### Crystals that contain antimony and their formation energy, maximum zone-centre phonon frequency without LO shift and minimum direct gap

For 8 crystals that contain antimony I have computed the formation energy, maximum zone-centre phonon frequency without LO shift and minimum direct gap with rVV10, using the unnamed code. The results are collected in the table below. The mean atomic mass is derived from the formula of each crystal and not from the calculations.

| crystal | structure | mean atomic mass (u) | formation energy (eV/atom) | max. phonon at Γ, no LO shift (cm⁻¹) | minimum direct gap (eV) |
|---|---|---|---|---|---|
| GeBi2Sb2Te7 | P3m1 | 135.61 | −0.1625 | 153.6 | 0.3 |
| GeSnSb4Te8 | R-3m | 121.37 | −0.1463 | 156.3 | 0.2 |
| BiSb3Te2Se4 | Cm | 114.53 | −0.2442 | 171.3 | 0.2 |
| Sb2Se3 | Pnma | 96.09 | −0.2467 | 205.5 | 0.8 |
| GeBiSbS4 | R3m | 75.94 | −0.3894 | 270.2 | 0.3 |
| ScPbSbBr2 | P-6m2 | 106.74 | −0.5143 | 285.3 | 0.5 |
| ScGe2SbS5 | P3m1 | 52.48 | −0.8289 | 313.2 | 0.9 |
| BiSbAs2O8 | Pm | 50.71 | −1.3726 | 835.0 | 3.1 |

A higher formation energy goes, in most cases, with a lower maximum zone-centre phonon frequency without LO shift. Consider GeSnSb4Te8 and GeBi2Sb2Te7. The formation energy is −0.1463 eV/atom for GeSnSb4Te8 and −0.1625 eV/atom for GeBi2Sb2Te7, so GeSnSb4Te8 has the higher formation energy. Its maximum zone-centre phonon frequency without LO shift, however, is higher: 156.3 cm⁻¹, as against 153.6 cm⁻¹. The highest formation energy in the table belongs to GeSnSb4Te8 and the lowest to BiSbAs2O8. The mean formation energy is −0.1843 eV/atom for the 3 crystals that contain tellurium and −0.6704 eV/atom for all the others.